Table of defect formation energy and outward shift of the neighbours for carbon vacancies

We calculated the defect formation energy and outward shift of the neighbours of 12 carbon vacancies with MACE-MPA-0. The runs were done in MACE 0.3.16. The table shows the results.

\begin{tabular}{lrrrr}
\hline
crystal & crystal structure & defect & defect formation energy (eV) & mean outward shift of neighbours (Å) \\
\hline
Si2Ge3C & P3m1 & C vacancy, cell of 23 atoms & -1.52 & -0.237 \\
Ge3C & P3m1 & C vacancy, cell of 35 atoms & 0.21 & -0.230 \\
Si6GeC5 & Pmm2 & C vacancy (site 1 of 3), cell of 47 atoms & 2.59 & -0.093 \\
TiSi4C5 & Cm & C vacancy (site 4 of 5), cell of 29 atoms & 1.25 & -0.039 \\
Ta2Nb2C3 & R3m & C vacancy (site 3 of 3), cell of 27 atoms & 0.47 & 0.034 \\
TaC & I4/mmm & C vacancy, −1.6\% biaxial strain in the (001) plane, cell of 31 atoms & 0.09 & 0.049 \\
TiTaAlC & P-3m1 & C vacancy (next to 6 Ti), cell of 31 atoms & 3.01 & 0.050 \\
ZrTa3C4 & P2\_1/m & C vacancy (next to 3 Ta and 3 Zr), cell of 31 atoms & 0.87 & 0.057 \\
TaVC2 & P4/mmm & C vacancy (next to 4 Ta and 2 V), cell of 31 atoms & -0.04 & 0.083 \\
HfNbC2 & R-3m & C vacancy, cell of 27 atoms & 0.81 & 0.095 \\
HfTiCN & R3m & C vacancy, cell of 27 atoms & 1.65 & 0.116 \\
In2CS & R3m & C vacancy, cell of 27 atoms & -1.91 & 0.177 \\
\hline
\end{tabular}

The outward shift of the neighbours varies without a clear pattern as the defect formation energy changes. The mean defect formation energy is 1.97 eV for the crystals that contain titanium. There are 3 of them. The mean for all other crystals is 0.17 eV. The defect formation energy is highest for the C vacancy in TiTaAlC (3.01 eV) and lowest for the C vacancy in In2CS (-1.91 eV).